**Outward shift of the neighbours and maximum shift of a host atom across point defects in crystals that contain titanium**

The following table covers 9 point defects in crystals that contain titanium and gives their outward shift of the neighbours and maximum shift of a host atom as calculated with PBEsol in VASP 6.6.1.

<table>
<tr><th>crystal</th><th>crystal structure</th><th>defect</th><th>mean outward shift of neighbours (Å)</th><th>max. shift of a host atom (Å)</th></tr>
<tr><td>Ti2NiPdSi4</td><td>Pm</td><td>Ti vacancy (11-fold site), cell of 31 atoms</td><td>-0.10</td><td>0.383</td></tr>
<tr><td>TiTaSi4</td><td>Amm2</td><td>Ti vacancy, cell of 29 atoms</td><td>-0.11</td><td>0.182</td></tr>
<tr><td>BaSr2Ti3O9</td><td>P4/mmm</td><td>O vacancy (site 4 of 4), cell of 29 atoms</td><td>0.09</td><td>0.167</td></tr>
<tr><td>Zr4TiC5</td><td>C2/m</td><td>C vacancy (next to 1 Ti and 5 Zr), cell of 29 atoms</td><td>0.09</td><td>0.159</td></tr>
<tr><td>ZrTi3O8</td><td>Cmmm</td><td>Zr-on-Ti antisite (site 2 of 2), cell of 24 atoms</td><td>0.10</td><td>0.126</td></tr>
<tr><td>Hf2Ti2C3N</td><td>R-3m</td><td>Ti vacancy, cell of 31 atoms</td><td>0.06</td><td>0.070</td></tr>
<tr><td>Ba2SrTi3O9</td><td>Amm2</td><td>Ba vacancy (site 1 of 2), cell of 29 atoms</td><td>0.05</td><td>0.067</td></tr>
<tr><td>TiNbW2Si4</td><td>Pmm2</td><td>Ti-on-W antisite (next to 4 Nb, 6 Si and 2 W), cell of 32 atoms</td><td>0.02</td><td>0.051</td></tr>
<tr><td>TiMoN2</td><td>P6_3/mmc</td><td>Ti-on-Mo antisite, cell of 32 atoms</td><td>-0.01</td><td>0.022</td></tr>
</table>

The Zr-on-Ti antisite in ZrTi3O8 has the largest outward shift of the neighbours in the table, at 0.10 Å, and the Ti vacancy in TiTaSi4 the smallest, at -0.11 Å. We see no clear trend linking the maximum shift of a host atom to the outward shift of the neighbours in these data. For the 3 crystals that contain silicon, the outward shift of the neighbours averages -0.06 Å. The rest average 0.06 Å.